**Sheets that contain selenium: band gap, interlayer binding energy and layer spacing**

Using rev-vdW-DF2 in VASP 6.6.1, we obtained the band gap, interlayer binding energy and layer spacing of 13 sheets that contain selenium. The table shows them.

| crystal | form | band gap (eV) | binding energy of the two layers (J/m²) | layer spacing (Å) |
|---|---|---|---|---|
| WSe2 | parallel, Se over a hollow | 1.348 | 0.3537 | 6.5598 |
| GaSe | turned 180°, Se over a hollow | 1.322 | 0.2483 | 7.9755 |
| PbSe | turned 180°, Pb over Pb | 0.286 | 0.3096 | 4.4205 |
| CdSiTe2Se | turned 180°, Te over Te | 0.000 | 0.2306 | 10.9211 |
| MoTeSe | parallel, Te over a hollow | 0.789 | 0.3743 | 6.7444 |
| Sc2GeTe2Se2 | parallel, Se over Te | 0.000 | 0.1929 | 14.5843 |
| HfTeSe | turned 180°, Se over Hf | 0.000 | 0.3153 | 6.5623 |
| WTeSe | parallel, Te over Se | 0.843 | 0.2322 | 7.4672 |
| MoSe2 | turned 180°, Se over Mo | 1.157 | 0.3644 | 6.5195 |
| NbTeSe | turned 180°, Se over a hollow | 0.000 | 0.4452 | 6.5328 |
| Bi2Te2Se | parallel, Te over Te | 0.518 | 0.3447 | 10.0442 |
| GeSb2Se4 | turned 180°, Se over Se | 0.000 | 0.1994 | 14.1391 |
| TiSe2 | turned 180°, Se over a deeper Se | 0.000 | 0.3497 | 6.1834 |

The interlayer binding energy is highest for NbTeSe, at 0.4452 J/m², and lowest for Sc2GeTe2Se2, at 0.1929 J/m². In most cases, a higher interlayer binding energy goes with a smaller layer spacing. An exception is MoTeSe. Its interlayer binding energy of 0.3743 J/m² is higher than the 0.3096 J/m² of PbSe. Its layer spacing of 6.7444 Å is larger than the 4.4205 Å of PbSe.